### Lattice parameter a, formation energy and lattice parameter b in a set of crystals of space group Pm

Using CP2K 2026.2 with PBE+D3, the lattice parameter a, formation energy and lattice parameter b of 8 crystals of space group Pm were calculated, and they are listed in the following table. The mean atomic mass in the table is not a calculated result but follows directly from the formula.

```
crystal        a (Å)  formation energy (eV/atom)  mean atomic mass (u)  b (Å)
AlGa2InSb2As2   7.43                       -0.25                  84.3   4.28
AlGaSbP         7.14                       -0.28                  62.4   4.13
Al2Ga2Sb3P      6.99                       -0.20                  73.7   4.25
Al3InSb2P2      6.83                       -0.28                  62.7   4.15
AlIn7AsN7       6.29                       -0.01                  62.7   3.54
Si2Ge3Pb2C      5.79                        0.42                  87.6   4.02
Si2Ge3Sn2C      5.62                        0.27                  65.4   3.96
CuAg5Sn2        5.09                        0.00                 105.0   4.76
```

As a tendency, the formation energy decreases as the lattice parameter a increases, so crystals with a larger lattice parameter a mostly show a lower formation energy. Si2Ge3Pb2C goes against this tendency: its lattice parameter a is larger than that of CuAg5Sn2 (5.79 Å against 5.09 Å), yet its formation energy is higher (0.42 eV/atom against 0.00 eV/atom).